Computed elastic constant C33, transverse speed of sound and Young's modulus of crystals that contain yttrium

We calculated the elastic constant C33, transverse speed of sound and Young's modulus of 9 crystals that contain yttrium with MACE-MPA-0, using MACE, and collected the results in the table below.

| crystal | C33 (GPa) | transverse speed of sound (km/s) | Young's modulus (GPa) |
|---|---|---|---|
| YScN2 (P4/nmm) | 342.2 | 5.19 | 326 |
| YAl2Ga5O12 (R3) | 299.5 | 3.82 | 213 |
| LaYSc2O6 (P-3m1) | 200.3 | 3.61 | 162 |
| LuY3O6 (R3) | 183.5 | 3.24 | 167 |
| LiYHf2O6 (P4/mmm) | 344.6 | 3.15 | 178 |
| YGaN2 (P3m1) | 139.6 | 2.64 | 94 |
| YCo3Ir2 (P6/mmm) | 305.1 | 2.47 | 186 |
| YAlAsN (P3m1) | 95.7 | 2.02 | 47 |
| Y4GaAgHg2 (R-3m) | 108.4 | 1.77 | 65 |

There is a tendency for a higher transverse speed of sound to come with a higher Young's modulus, with some exceptions. One exception is LaYSc2O6 compared with YCo3Ir2: LaYSc2O6 has the higher transverse speed of sound of the two (3.61 km/s against 2.47 km/s), yet its Young's modulus is lower (162 GPa against 186 GPa). For the transverse speed of sound, the range runs from 1.77 km/s for Y4GaAgHg2 up to 5.19 km/s for YScN2.